The following table gives minimum direct gaps for 8 crystals that contain thallium, as calculated by GPAW 26.7.0 at the MS2 level. Before the property calculations, each structure was relaxed with r2SCAN. Mean atomic mass is derived from the formula, not from the calculations.

| crystal | structure | minimum direct gap (eV) | mean atomic mass (u) |
|---|---|---|---|
| InTlSe2 | I4/mcm | 0.76 | 119 |
| Tl2SnBiAsS6 | P3 | 1.41 | 91 |
| InTlB2O6 | R-3 | 2.46 | 44 |
| InTlS2 | I4/mcm | 0.97 | 96 |
| InTlTe2 | I4/mcm | 0.79 | 144 |
| TlSe | I4/mcm | 0.81 | 142 |
| Tl2SnF6 | Fm-3m | 4.49 | 71 |
| TlBiS2 | R-3m | 0.53 | 119 |

- Mean atomic mass and minimum direct gap tend to move in opposite directions across the table.
- One exception: mean atomic mass is 144 u for InTlTe2 and 119 u for TlBiS2, while minimum direct gap is 0.79 eV for InTlTe2 and 0.53 eV for TlBiS2, so the minimum direct gap of InTlTe2 is larger despite its higher mean atomic mass.
- Series with one element changing down a group: InTlS2 0.97 eV, InTlSe2 0.76 eV, InTlTe2 0.79 eV. Minimum direct gap is not monotonic.